**Results for crystals of space group C2/m: Poisson's ratio, maximum zone-centre phonon frequency without LO shift, volume per atom and shear modulus**

Calculations with PET-OMat-S in UPET 0.3.1 gave the Poisson's ratio, maximum zone-centre phonon frequency without LO shift, volume per atom and shear modulus shown below for 11 crystals of space group C2/m.

| crystal | Poisson's ratio | max. phonon at Γ, no LO shift (cm⁻¹) | volume per atom (Å³) | shear modulus (GPa) |
|---|---|---|---|---|
| TaNbV2C4 | 0.240 | 672.62 | 10.219 | 177 |
| HfTa4NbC4 | 0.268 | 668.38 | 13.182 | 131 |
| MnCoNi2 | 0.270 | 276.01 | 11.330 | 74 |
| Zr5TiN6 | 0.270 | 514.67 | 11.773 | 129 |
| Li3Co2NiO6 | 0.279 | 554.21 | 8.362 | 63 |
| Al3Rh2Ir | 0.298 | 340.37 | 13.580 | 94 |
| Li4NiPdAs4 | 0.304 | 337.12 | 17.680 | 21 |
| TiNb4N5 | 0.309 | 618.78 | 10.788 | 120 |
| MgAlMo4 | 0.313 | 340.51 | 16.254 | 61 |
| ZrMo3N4 | 0.342 | 612.29 | 10.745 | 94 |
| NiCu3Ag2 | 0.362 | 230.25 | 13.625 | 39 |

Most crystals with a higher shear modulus show a lower Poisson's ratio. One exception is TiNb4N5 against MnCoNi2: TiNb4N5 has the higher shear modulus (120 GPa against 74 GPa), yet its Poisson's ratio is higher (0.309 against 0.270). For the 3 crystals that contain niobium, the mean Poisson's ratio is 0.272, compared with 0.305 for the others. The Poisson's ratio is highest for NiCu3Ag2, at 0.362, and lowest for TaNbV2C4, at 0.240.

Whether all listed crystals can be made is not established by these calculations. Some are known only on paper.